The table below lists the defect formation energy, maximum shift of a host atom and outward shift of the neighbours of 6 aluminium vacancies, as calculated with PBEsol in VASP.

| crystal | crystal structure | defect | defect formation energy (eV) | max. shift of a host atom (Å) | mean outward shift of neighbours (Å) |
|---|---|---|---|---|---|
| Al | hcp | Al vacancy, cell of 47 atoms | 0.645 | 0.049 | -0.044 |
| BaAl9Fe2 | P6/mmm | Al vacancy (10-fold site), cell of 23 atoms | 2.184 | 0.079 | 0.004 |
| TiAl6W | Cmmm | Al vacancy (site 3 of 3), cell of 31 atoms | 1.688 | 0.080 | -0.025 |
| Al8As5P3 | R3m | Al vacancy (site 3 of 8), cell of 47 atoms | 5.011 | 0.123 | -0.056 |
| GaAlP2 | P-4m2 | Al vacancy, cell of 31 atoms | 4.967 | 0.135 | -0.134 |
| Al9CuAg2 | P4/mmm | Al vacancy (site 3 of 4), cell of 23 atoms | 0.494 | 0.289 | -0.071 |

- As the outward shift of the neighbours increases, the maximum shift of a host atom mostly decreases.
- Compare the Al vacancy in BaAl9Fe2 with the Al vacancy in Al. The outward shift of the neighbours is larger for the Al vacancy in BaAl9Fe2 (0.004 Å, against -0.044 Å), while the maximum shift of a host atom of the Al vacancy in BaAl9Fe2 is larger (0.079 Å, against 0.049 Å).
- The outward shift of the neighbours ranges from -0.134 Å for the Al vacancy in GaAlP2 to 0.004 Å for the Al vacancy in BaAl9Fe2.

Defect energies are given for neutral defects, with atoms exchanged with the pure elements.